Crystals of space group P4mm compared by formation energy and lattice parameter a

Below are rVV10 values of formation energy and lattice parameter a for 11 crystals of space group P4mm, obtained with VASP 6.6.1.

```
crystal     formation energy (eV/atom)  a (Å)
CdSn3O4                          −1.28  3.972
CuSnO2                           −0.98  3.896
MgCd3Cu2O6                       −0.99  4.067
Ca2In2SbAs                       −0.55  5.103
Cd2TeSe                          −0.35  4.074
CdSnTe2                          −0.06  5.713
MgCd3Sn2O6                       −1.24  4.148
ZnCuO2                           −0.88  3.908
CdSnSe2                          −0.25  5.329
ZnFeO2                           −1.02  3.862
CdSnS2                           −0.39  5.091
```

The lattice parameter a is largest for CdSnTe2, at 5.713 Å, and smallest for ZnFeO2, at 3.862 Å. Where the formation energy is higher, the lattice parameter a is usually larger too. Counter to this, the lattice parameter a of ZnCuO2 (3.908 Å) is smaller than that of MgCd3Sn2O6 (4.148 Å), although ZnCuO2 has the higher formation energy (−0.88 eV/atom against −1.24 eV/atom).